**Calculated band gap and surface energy for films that contain lead**

For 8 films that contain lead we now have band gap and surface energy, calculated at the PBE level in GPAW 26.7.0. They are all in the table.

| crystal | crystal structure | film | band gap (eV) | surface energy (J/m²) |
|---|---|---|---|---|
| K2SiPbTe4(010) | C2/m | 6.3 Å | 0.16 | 0.11 |
| MgPb(110) | P4/mmm | 13.1 Å | 0.00 | 0.44 |
| SiGe2Pb(100) | Pmn2_1 | 10.5 Å | 0.00 | 0.66 |
| CdPbSeS(11-20) | R3m | 6.2 Å | 2.03 | 0.23 |
| PbCO3(001) | Pnma | 17.1 Å | 3.24 | 0.24 |
| CsPbBr3(100) | I4/mcm | 16.6 Å | 2.22 | 0.10 |
| PbSe(110) | rock salt | 8.8 Å | 1.14 | 0.24 |
| Mg2Pb(111) | antifluorite | 12.0 Å | 0.00 | 0.39 |

In most cases the crystal with the larger band gap has the lower surface energy. PbCO3(001) and K2SiPbTe4(010) don't fit this. The band gap of PbCO3(001) is larger (3.24 eV vs. 0.16 eV), but its surface energy of 0.24 J/m² is higher than the 0.11 J/m² of K2SiPbTe4(010). The surface energy of SiGe2Pb(100) is highest in the table at 0.66 J/m², while that of CsPbBr3(100) is lowest at 0.10 J/m².